# Results for films that contain silicon: minimum direct gap and ionisation energy

The table below lists the minimum direct gap and ionisation energy of 16 films that contain silicon, all calculated with PBEsol in VASP 6.6.1. The structures used here come from an earlier relaxation with PBE.

```
crystal           crystal structure              film  minimum direct gap (eV)  ionisation energy (eV)
CaAl2SiPb(11-20)               P3m1             8.7 Å                      0.4                   3.733
Si3Ge2Sn(100)                  Imm2   8.1 Å, H-capped                      0.8                   4.466
Si4Ge(100)                     C2/m  16.9 Å, H-capped                      0.9                   4.633
Si2GeSnC2(11-20)               P3m1             3.5 Å                      0.9                   4.704
SiGeSn2(11-20)                 P3m1   8.6 Å, H-capped                      0.9                   4.575
SiC(11-20)                    P-6m2             9.3 Å                      1.0                   5.048
Si2Sn(010)                     Imm2   6.2 Å, H-capped                      1.0                   4.810
SiGe2Sn(110)                  I-42d   8.3 Å, H-capped                      1.1                   4.556
SiGe(110)               zinc blende   6.0 Å, H-capped                      1.5                   4.715
SnSiO4(010)                    Cmmm             6.5 Å                      1.5                   7.572
Si2GeSn(11-20)                  R3m   4.1 Å, H-capped                      1.9                   5.030
SiGe3Sn2(010)                    Cm   4.3 Å, H-capped                      1.9                   4.954
Si3Ge(11-20)                   P3m1   7.8 Å, H-capped                      2.0                   4.817
Li4SiGeS6(010)                   Cm            11.8 Å                      2.5                   5.962
SiGeO4(010)                      Cc            13.3 Å                      2.7                   7.496
Si2N2O(010)                  Cmc2_1            11.1 Å                      3.2                   6.614
```

SnSiO4(010) comes out with the highest ionisation energy, at 7.572 eV, while CaAl2SiPb(11-20) has the lowest ionisation energy, at 3.733 eV. On the whole, the minimum direct gap and the ionisation energy go up together: a larger minimum direct gap tends to come with a higher ionisation energy. Si3Ge(11-20) and SnSiO4(010) go the other way. Although the minimum direct gap of Si3Ge(11-20) (2.0 eV) is larger than that of SnSiO4(010) (1.5 eV), the ionisation energy of Si3Ge(11-20) (4.817 eV) is lower than that of SnSiO4(010) (7.572 eV). The 3 crystals that contain oxygen have a mean ionisation energy of 7.227 eV, the others one of 4.769 eV.